Computed volume per atom, density and formation energy in a set of crystals that contain antimony

Calculations with PET-OMat-S in UPET 0.3.1 gave the volume per atom, density and formation energy of 14 crystals that contain antimony, which are collected in the table. The mean atomic mass in the table is not a result of the calculations. It follows directly from the chemical formula.

```json
[
  {"crystal": "AlSb (P4/mmm)", "volume per atom (Å³)": 25.91, "density (g/cm³)": 4.8, "mean atomic mass (u)": 74.37, "formation energy (eV/atom)": 0.274},
  {"crystal": "AuSb3 (P4/mmm)", "volume per atom (Å³)": 27.39, "density (g/cm³)": 8.5, "mean atomic mass (u)": 140.56, "formation energy (eV/atom)": 0.058},
  {"crystal": "GeBiSbTe4 (I-4m2)", "volume per atom (Å³)": 33.17, "density (g/cm³)": 6.5, "mean atomic mass (u)": 130.54, "formation energy (eV/atom)": -0.037},
  {"crystal": "MgSnSb2 (Ima2)", "volume per atom (Å³)": 27.62, "density (g/cm³)": 5.8, "mean atomic mass (u)": 96.63, "formation energy (eV/atom)": -0.042},
  {"crystal": "Al2In3Sb5 (R3m)", "volume per atom (Å³)": 33.90, "density (g/cm³)": 4.9, "mean atomic mass (u)": 100.72, "formation energy (eV/atom)": -0.108},
  {"crystal": "AlGa2In2Sb5 (R3m)", "volume per atom (Å³)": 32.68, "density (g/cm³)": 5.1, "mean atomic mass (u)": 100.49, "formation energy (eV/atom)": -0.111},
  {"crystal": "Al5InSb6 (P3m1)", "volume per atom (Å³)": 31.24, "density (g/cm³)": 4.3, "mean atomic mass (u)": 81.69, "formation energy (eV/atom)": -0.127},
  {"crystal": "Al3GaSb4 (R3m)", "volume per atom (Å³)": 30.17, "density (g/cm³)": 4.4, "mean atomic mass (u)": 79.71, "formation energy (eV/atom)": -0.145},
  {"crystal": "AlIn4Sb2As3 (C2)", "volume per atom (Å³)": 30.88, "density (g/cm³)": 5.1, "mean atomic mass (u)": 95.45, "formation energy (eV/atom)": -0.204},
  {"crystal": "AlGa5SbAs5 (P3m1)", "volume per atom (Å³)": 24.77, "density (g/cm³)": 4.9, "mean atomic mass (u)": 72.66, "formation energy (eV/atom)": -0.302},
  {"crystal": "AlGa2SbN2 (P3m1)", "volume per atom (Å³)": 17.97, "density (g/cm³)": 4.9, "mean atomic mass (u)": 52.70, "formation energy (eV/atom)": -0.410},
  {"crystal": "ScSb (P6_3/mmc)", "volume per atom (Å³)": 31.68, "density (g/cm³)": 4.4, "mean atomic mass (u)": 83.36, "formation energy (eV/atom)": -0.730},
  {"crystal": "La2Sb (I4/mmm)", "volume per atom (Å³)": 32.93, "density (g/cm³)": 6.7, "mean atomic mass (u)": 133.19, "formation energy (eV/atom)": -0.904},
  {"crystal": "La4Sb3 (I-43d)", "volume per atom (Å³)": 32.65, "density (g/cm³)": 6.7, "mean atomic mass (u)": 131.56, "formation energy (eV/atom)": -1.137}
]
```

The data show that a higher density is usually found alongside a higher mean atomic mass. An exception is found in Al5InSb6 and AlGa2SbN2: the mean atomic mass of Al5InSb6 is higher (81.69 u against 52.70 u), but its density of 4.3 g/cm³ is lower than the 4.9 g/cm³ of AlGa2SbN2. That Al5InSb6 is less dense than AlGa2SbN2, while having the heavier atoms, is explained by the space those atoms occupy. The volume per atom is 31.24 Å³, compared with 17.97 Å³ in AlGa2SbN2, and this outweighs the difference in mass.